Here we collect 10 crystals that contain arsenic together with their minimum optical phonon frequency, mean nearest-neighbour distance and maximum zone-centre phonon frequency without LO shift. Every value was calculated with LDA, using CP2K.

| crystal | min. optical phonon at Γ (cm⁻¹) | mean nearest-neighbour distance (Å) | max. phonon at Γ, no LO shift (cm⁻¹) |
|---|---|---|---|
| Al2SbAs (P4/mmm) | −44.90 | 2.72 | 273 |
| BAsO4 (I-4) | 213.95 | 1.50 | 939 |
| Ga4SbAs2P (Pmm2) | 51.44 | 2.41 | 360 |
| Al3SbAs2 (P3m1) | 53.97 | 2.47 | 375 |
| AlSbAs2 (P-4m2) | 38.70 | 2.53 | 323 |
| Hg2AsBr (R3m) | 16.85 | 2.62 | 199 |
| GaAlAs2 (Pmc2_1) | 53.25 | 2.43 | 368 |
| InAs (wurtzite) | 38.40 | 2.62 | 220 |
| SbAs2Te2S (P-3m1) | 45.10 | 2.83 | 205 |
| AlGa2AsN4 (P-4m2) | −171.82 | 1.95 | 688 |

On the whole, the mean nearest-neighbour distance is smaller where the maximum zone-centre phonon frequency without LO shift is higher, although this is a tendency and not a strict rule. Al3SbAs2 and Ga4SbAs2P go against the tendency. Although the maximum zone-centre phonon frequency without LO shift of Al3SbAs2 is higher (375 cm⁻¹ versus 360 cm⁻¹), its mean nearest-neighbour distance is larger than that of Ga4SbAs2P (2.47 Å versus 2.41 Å). Of all the crystals in the table, SbAs2Te2S has the largest mean nearest-neighbour distance, 2.83 Å, and BAsO4 the smallest, 1.50 Å. The table lists the phonon frequencies of the structure. Any frequency shown with a minus sign is in fact imaginary, and its presence means that this form of the structure is not stable.